Using MACE with MACE-MPA-0, we obtained the outward shift of the neighbours and maximum shift of a host atom of 12 nitrogen vacancies, listed below.

```
crystal     crystal structure                                               defect  mean outward shift of neighbours (Å)  max. shift of a host atom (Å)
YScInN3                  P3m1            N vacancy (site 4 of 6), cell of 35 atoms                                  0.17                          0.194
WMo3N4                  P-6m2   N vacancy (next to 3 Mo and 3 W), cell of 31 atoms                                 -0.06                          0.075
HfGe5N8                   I-4  N vacancy (next to 2 Ge and 1 Hf), cell of 27 atoms                                 -0.19                          0.354
SiGe3Sn2N8                 Cm            N vacancy (site 3 of 6), cell of 27 atoms                                  0.08                          0.289
Si3N4                    P31c            N vacancy (site 2 of 4), cell of 27 atoms                                 -0.08                          0.080
V2N                     P-31m            N vacancy (site 1 of 2), cell of 26 atoms                                  0.00                          0.025
Si5GeN8                    Pm            N vacancy (site 1 of 8), cell of 27 atoms                                 -0.06                          0.098
Zr4CN3                   Pmmm            N vacancy (site 1 of 2), cell of 31 atoms                                  0.06                          0.083
AlGa2N3                    Cm            N vacancy (site 6 of 6), cell of 35 atoms                                 -0.07                          0.185
Si3Ge3N8                   R3           N vacancy (next to 3 Ge), cell of 27 atoms                                 -0.11                          0.115
AlGa5N6                    Cm            N vacancy (site 1 of 6), cell of 35 atoms                                 -0.07                          0.178
MnFe7N2                P4/mmm                          N vacancy, cell of 39 atoms                                 -0.06                          0.097
```

Across these crystals, the outward shift of the neighbours gives little guide to the maximum shift of a host atom. The outward shift of the neighbours is largest for the N vacancy in YScInN3 (0.17 Å) and smallest for the N vacancy in HfGe5N8 (-0.19 Å).